The following values of lattice parameter a, longitudinal speed of sound and elastic constant C33 were calculated for 7 crystals of space group P3_121 with MACE-MPA-0, using MACE.

| crystal | a (Å) | longitudinal speed of sound (km/s) | C33 (GPa) |
|---|---|---|---|
| InNO4 | 4.49 | 5.8 | 192.9 |
| SiO2 | 5.02 | 6.1 | 92.9 |
| CaLi2SiO4 | 5.03 | 7.5 | 196.9 |
| NiPO4 | 5.10 | 4.1 | 38.6 |
| GeO2 | 5.11 | 4.3 | 102.6 |
| GaBiO4 | 5.25 | 2.3 | 51.8 |
| GaSbO4 | 5.26 | 3.1 | 63.1 |

Of the crystals listed, CaLi2SiO4 has the highest longitudinal speed of sound (7.5 km/s) and GaBiO4 the lowest longitudinal speed of sound (2.3 km/s). In most cases, a higher longitudinal speed of sound goes with a higher elastic constant C33. The tendency does not hold for SiO2 and InNO4. The longitudinal speed of sound of SiO2 is higher, 6.1 km/s against 5.8 km/s, but its elastic constant C33, 92.9 GPa, is lower than that of InNO4, 192.9 GPa.